Below are 8 crystals of four elements. For each one the minimum optical phonon frequency, density and maximum zone-centre phonon frequency without LO shift were calculated with PET-OMat-S, using UPET.

| crystal | min. optical phonon at Γ (cm⁻¹) | density (g/cm³) | max. phonon at Γ, no LO shift (cm⁻¹) |
|---|---|---|---|
| TaAlW2Mo4 (R-3m) | 109.2 | 12.4 | 307.7 |
| Sc2AlIn2N5 (I4mm) | -190.3 | 5.9 | 739.6 |
| LiAuSi2B2 (P-3m1) | -99.0 | 5.8 | 757.8 |
| NbVMoO6 (Cm) | -228.4 | 5.0 | 704.9 |
| HfTiV2N4 (Pmm2) | -207.6 | 8.1 | 607.7 |
| Fe4CoNi2Pt (P4mm) | 82.0 | 10.2 | 247.2 |
| Mg2CdCu3As4 (P-42m) | -27.3 | 5.2 | 256.3 |
| ScTi2AgO6 (I-42m) | -211.2 | 5.2 | 776.7 |

As a rule, the minimum optical phonon frequency is higher in the crystals whose density is higher. The rule is not strict. Compare HfTiV2N4 and Mg2CdCu3As4. The density is higher for HfTiV2N4, 8.1 g/cm³ against 5.2 g/cm³. Still, the minimum optical phonon frequency of HfTiV2N4 is lower, -207.6 cm⁻¹ against -27.3 cm⁻¹. Of all the crystals, TaAlW2Mo4 has the highest minimum optical phonon frequency. It is 109.2 cm⁻¹. At the other end stands NbVMoO6, with -228.4 cm⁻¹.

Negative entries in the phonon table are not negative frequencies. They stand for imaginary frequencies. An imaginary frequency shows that the structure is not stable in this form. Whether all of these crystals can be made is not shown by calculations of this kind. Some exist only on paper.